I ran r2SCAN calculations in the unnamed plane-wave code for 9 films with (110) faces that contain palladium, and the table collects their surface energy and mean nearest-neighbour distance.

```json
[
  {"crystal": "ScInPdPt(110)", "crystal structure": "F-43m", "film": "9.2 Å", "surface energy (J/m²)": 1.22, "mean nearest-neighbour distance (Å)": 2.73},
  {"crystal": "AuPd(110)", "crystal structure": "P4/mmm", "film": "12.0 Å", "surface energy (J/m²)": 1.46, "mean nearest-neighbour distance (Å)": 2.82},
  {"crystal": "ThPdSn(110)", "crystal structure": "half-Heusler", "film": "7.1 Å", "surface energy (J/m²)": 1.43, "mean nearest-neighbour distance (Å)": 2.83},
  {"crystal": "CuPd(110)", "crystal structure": "CsCl type", "film": "14.7 Å", "surface energy (J/m²)": 1.63, "mean nearest-neighbour distance (Å)": 2.57},
  {"crystal": "AlPd(110)", "crystal structure": "P2_13", "film": "6.9 Å", "surface energy (J/m²)": 1.82, "mean nearest-neighbour distance (Å)": 2.51},
  {"crystal": "PdAsSe(110)", "crystal structure": "P2_13", "film": "8.6 Å", "surface energy (J/m²)": 0.77, "mean nearest-neighbour distance (Å)": 2.41},
  {"crystal": "PdPt2(110)", "crystal structure": "I4/mmm", "film": "9.8 Å", "surface energy (J/m²)": 1.95, "mean nearest-neighbour distance (Å)": 2.74},
  {"crystal": "ScPdSb(110)", "crystal structure": "half-Heusler", "film": "8.9 Å", "surface energy (J/m²)": 1.32, "mean nearest-neighbour distance (Å)": 2.66},
  {"crystal": "Zn2AuPd(110)", "crystal structure": "Heusler", "film": "4.4 Å", "surface energy (J/m²)": 1.09, "mean nearest-neighbour distance (Å)": 2.66}
]
```

Knowing the surface energy of a crystal here tells you little about its mean nearest-neighbour distance.